This table covers 15 crystals that contain oxygen. Listed are band gaps, calculated at the LDA level with Quantum ESPRESSO 7.5. Before the calculations, each structure was relaxed with r2SCAN. Mean atomic mass comes directly from the chemical formula, not from the calculations.

| crystal | structure | mean atomic mass (u) | band gap (eV) |
|---|---|---|---|
| ZrAl2PbO6 | R32 | 45 | 2.13 |
| Si2GeO6 | C222 | 25 | 4.57 |
| Y2Hf2O7 | C2/m | 59 | 4.21 |
| HfPbO3 | R3m | 87 | 3.00 |
| HfTiO4 | I4_1md | 48 | 2.30 |
| SiGeO4 | P-42_1m | 27 | 3.09 |
| ZrHf6SnO16 | Amm2 | 64 | 3.92 |
| LiMoO2 | R-3m | 34 | 0.00 |
| YScTaNbO8 | P2 | 45 | 3.65 |
| LaAlO3 | R-3c | 43 | 3.80 |
| Co2CuPtO4 | P2/m | 55 | 0.00 |
| ZrSnPb2O6 | Fm-3m | 72 | 2.46 |
| In2O3 | Pbcn | 56 | 0.86 |
| BaSrHf2O6 | P4/mmm | 68 | 3.63 |
| BaSc2FeO6 | R-3 | 38 | 0.00 |

Band gap does not follow mean atomic mass in any clear way across this table.